**Defect formation energy, density of states near the Fermi level and maximum shift of a host atom across point defects in crystals that contain niobium**

For 11 point defects in crystals that contain niobium, we calculated the defect formation energy, density of states near the Fermi level and maximum shift of a host atom with rev-vdW-DF2 in VASP 6.6.1, and the results are gathered in the table below.

| crystal | crystal structure | defect | defect formation energy (eV) | DOS within 0.4 eV of the Fermi level (states/eV per atom) | max. shift of a host atom (Å) |
|---|---|---|---|---|---|
| NbWMo2S8 | Pmm2 | H interstitial, cell of 25 atoms | -0.2 | 0.20 | 0.04 |
| NbMoTeSe3 | P3m1 | Mo-on-Se antisite (site 2 of 3), +0.8% biaxial strain in the (0001) plane, cell of 24 atoms | 3.6 | 0.30 | 0.18 |
| NbWTe2Se2 | P3m1 | Te-on-Nb antisite, cell of 24 atoms | 3.5 | 0.31 | 0.49 |
| NbWMo2Se8 | P-6m2 | W-on-Se antisite (site 4 of 4), cell of 36 atoms | 5.3 | 0.36 | 0.21 |
| NbMo3Se4S4 | Pm | Nb-on-Mo antisite (next to 3 S and 3 Se), cell of 24 atoms | -0.5 | 0.38 | 0.06 |
| NbWS4 | Pmma | W-on-Nb antisite, cell of 24 atoms | 0.7 | 0.42 | 0.04 |
| Nb2W2Te3Se5 | P3m1 | Nb vacancy (next to 6 Se), cell of 35 atoms | 4.6 | 0.46 | 0.07 |
| NbWSe4 | P-6m2 | Se vacancy (next to 3 W), cell of 23 atoms | 3.4 | 0.48 | 0.08 |
| NbMo3Se8 | P-6m2 | Mo vacancy (site 1 of 2), cell of 35 atoms | 5.3 | 0.49 | 0.06 |
| NbMoSe2S2 | P-6m2 | S-on-Mo antisite, cell of 24 atoms | 4.3 | 0.56 | 0.13 |
| NbSe2 | P6_3/mmc | Se vacancy, cell of 23 atoms | 2.4 | 0.58 | 0.43 |

In this table, the density of states near the Fermi level and the defect formation energy show no clear relation to each other. The highest density of states near the Fermi level in the table belongs to the Se vacancy in NbSe2 (0.58 states/eV per atom). The lowest density of states near the Fermi level belongs to the H interstitial in NbWMo2S8 (0.20 states/eV per atom).

Here the defects carry no charge, and any atom added or removed is exchanged with its pure element.